# Crystals that contain chlorine: minimum direct gap and volume per atom

The minimum direct gap and volume per atom below were calculated for 12 crystals that contain chlorine with PBE, using GPAW 26.7.0. As usual for PBE, volumes come out a little larger than measured and densities a little lower.

| crystal | minimum direct gap (eV) | volume per atom (Å³) |
|---|---|---|
| KClO3 (Pnma) | 5.5 | 18.79 |
| KCl (CsCl type) | 5.1 | 27.82 |
| Na3BrCl2 (I4/mmm) | 4.6 | 24.51 |
| NaCl (CsCl type) | 4.5 | 21.52 |
| CsLaCl4 (R-3m) | 4.0 | 34.55 |
| Li2ICl (R-3m) | 3.4 | 22.18 |
| Cs2Cd2Br3Cl3 (P-6m2) | 3.1 | 35.08 |
| TlCl (CsCl type) | 2.1 | 29.37 |
| AgCl (wurtzite) | 1.3 | 27.78 |
| Li4PCl (R-3m) | 0.8 | 18.63 |
| Ag2BrCl (Imma) | 0.7 | 23.50 |
| Cu2BrCl (P3m1) | 0.4 | 21.90 |

The minimum direct gap says little about the volume per atom in this set of crystals. At 5.5 eV, the minimum direct gap of KClO3 is the largest in the table. At 0.4 eV, that of Cu2BrCl is the smallest.